Calculated distance to the site's neighbours and change in volume per atom of point defects in crystals that contain palladium

Here we present distance to the site's neighbours and change in volume per atom for 12 point defects in crystals that contain palladium, all calculated with r2SCAN+D3(BJ)-ATM in the unnamed plane-wave code.

| crystal | crystal structure | defect | mean distance to neighbours (Å) | change in volume (%) |
|---|---|---|---|---|
| LiZrAlPd | F-43m | Mg-doped, cell of 32 atoms | 2.7921 | 1.3 |
| Ti2Pd | I4/mmm | 5.56% Pt | 2.7197 | 0.0 |
| Pd | fcc | 1.85% Ta | 2.7228 | 0.1 |
| Cu2PdO4 | I4_1/a | P-doped, cell of 28 atoms | 2.2054 | 2.9 |
| PdS | P4_2/m | Br-doped, cell of 32 atoms | 2.4930 | 1.7 |
| PdSeS | Pca2_1 | P-doped, cell of 24 atoms | 2.3199 | -4.6 |
| Pd3P | Pnma | Te-doped, cell of 32 atoms | 2.6138 | 2.9 |
| CaPdBN | P4/nmm | C-doped, cell of 32 atoms | 1.4263 | 0.7 |
| SrPd2As2 | P4/mmm | 25% In | 2.7328 | 6.5 |
| PdBi2 | I4/mmm | As-doped, −1.2% biaxial strain in the (001) plane, cell of 27 atoms | 3.3448 | -0.9 |
| PdPtSi2 | P2_1/m | As-doped, −3% biaxial strain in the (010) plane, cell of 32 atoms | 2.6452 | 0.8 |
| ScPdSb | half-Heusler | Ti-doped, cell of 24 atoms | 2.6757 | -0.9 |

In this set, the change in volume per atom spans -4.6 % (P-doped PdSeS) to 6.5 % (SrPd2As2 with 25% In). The change in volume per atom does not follow the distance to the site's neighbours in any obvious way here. With almost equal distances to the site's neighbours of 2.7197 Å and 2.7328 Å, Ti2Pd with 5.56% Pt and SrPd2As2 with 25% In still differ clearly in change in volume per atom: 0.0 % against 6.5 %.